Listed: 8 crystals of space group I-4 that contain oxygen, with their band gap, formation energy, mean nearest-neighbour distance and density from PBEsol calculations in VASP.

```
crystal     band gap (eV)  formation energy (eV/atom)  mean nearest-neighbour distance (Å)  density (g/cm³)
ZnAgPO4             1.501                      -1.644                                 1.72            4.719
ScNbGe2O8           2.956                      -2.450                                 1.83            5.710
ScTaVAlO8           1.994                      -2.833                                 1.87            5.986
MgCd4O5             0.221                      -1.347                                 2.08            6.015
CaMgW2O8            3.451                      -2.531                                 1.89            6.549
YTaGe2O8            3.393                      -2.525                                 1.84            7.147
SrZrHfPbO6          3.383                      -3.034                                 2.18            8.009
Hf2TaAlO8           3.450                      -3.312                                 1.90            9.272
```

Density: maximum 9.272 g/cm³ (Hf2TaAlO8), minimum 4.719 g/cm³ (ZnAgPO4). The density tends to be higher where the mean nearest-neighbour distance is larger. This does not hold for MgCd4O5 and YTaGe2O8. The mean nearest-neighbour distance of MgCd4O5, 2.08 Å, exceeds the 1.84 Å of YTaGe2O8, but the density of MgCd4O5 is lower: 6.015 g/cm³ against 7.147 g/cm³. CaMgW2O8 and Hf2TaAlO8 have nearly the same mean nearest-neighbour distance (1.89 Å and 1.90 Å) but clearly different densities: 6.549 g/cm³ and 9.272 g/cm³. Mean density: 7.468 g/cm³ for the 3 crystals that contain tantalum, 6.200 g/cm³ for the rest.

With PBEsol, calculated band gaps tend to fall below measured values.